**Computed values of Debye temperature and bulk modulus for crystals that contain scandium**

Calculations with SevenNet-0 in SevenNet were carried out for 14 crystals that contain scandium, and the resulting Debye temperature and bulk modulus are tabulated below.

```
crystal       structure  elastic Debye temperature (K)  bulk modulus (GPa)
Sc4N3F3              C2                          504.7              116.21
ScTaCo2          P4/mmm                          248.9              147.79
Sc3GaN4            R-3m                          679.1              212.22
Sc2ZnO4          spinel                          552.0              143.99
Sc2GaInO6           R32                          503.3              171.23
LuScAl2O6        P4/mmm                          634.1              220.30
ScPt          CsCl type                          113.0              132.34
LuScNb2O8            P2                          419.1              144.63
Sc2Al3In2N7         R3m                          580.8              183.23
ScNbFe4           F-43m                          377.0              166.04
LuScTa2O8            Cm                          359.9              151.23
ScFeO3              R-3                          594.7              170.36
ScPd3        Cu3Au type                          274.4              142.73
ScNbO4             Cmmm                          589.6              177.62
```

As a rule, though not without exceptions, the bulk modulus is higher for those crystals whose Debye temperature is higher. If Sc4N3F3 is compared with ScTaCo2, the tendency is seen to be reversed. The Debye temperature of Sc4N3F3 (504.7 K) is higher than that of ScTaCo2 (248.9 K), whereas its bulk modulus (116.21 GPa) is lower than that of ScTaCo2 (147.79 GPa). At one end of the range lies LuScAl2O6, whose bulk modulus of 220.30 GPa is the highest in the table. At the other end lies Sc4N3F3, with 116.21 GPa. With Debye temperature values of 504.7 K and 503.3 K, Sc4N3F3 and Sc2GaInO6 are nearly matched, but the bulk modulus of Sc4N3F3 (116.21 GPa) differs clearly from that of Sc2GaInO6 (171.23 GPa).